### Calculated mean nearest-neighbour distance and density of crystals of space group Cmmm that contain sulfur

Using MACE 0.3.16 at the MACE-MPA-0 level, the mean nearest-neighbour distance and density were obtained for 18 crystals of space group Cmmm that contain sulfur. They are listed below.

| crystal | mean nearest-neighbour distance (Å) | density (g/cm³) |
|---|---|---|
| Zr3HfS4O4 | 2.25 | 5.16 |
| TiSO | 2.12 | 3.62 |
| WSO6 | 1.70 | 5.19 |
| Ge3SnS4 | 2.74 | 4.50 |
| GeTeS4 | 2.48 | 3.94 |
| Mg6ZnCdS8 | 2.59 | 3.34 |
| TaAsS4 | 2.44 | 4.94 |
| VSnS4 | 2.39 | 3.98 |
| ZrTiS4 | 2.45 | 3.46 |
| Sn8Pb2Te8SeS | 3.11 | 6.49 |
| TaSnS4 | 2.47 | 5.20 |
| NbSnS4 | 2.48 | 4.18 |
| TaFeS4 | 2.29 | 5.68 |
| Ge7SnSe4S4 | 2.74 | 5.02 |
| Bi4TeSO4 | 2.53 | 9.15 |
| CdSn2Pb3S6 | 2.83 | 6.32 |
| SrSeS | 2.56 | 3.73 |
| W2MoS6O3 | 2.16 | 4.22 |

The density ranges from 3.34 g/cm³ for Mg6ZnCdS8 to 9.15 g/cm³ for Bi4TeSO4. No consistent trend connects the density with the mean nearest-neighbour distance in the table.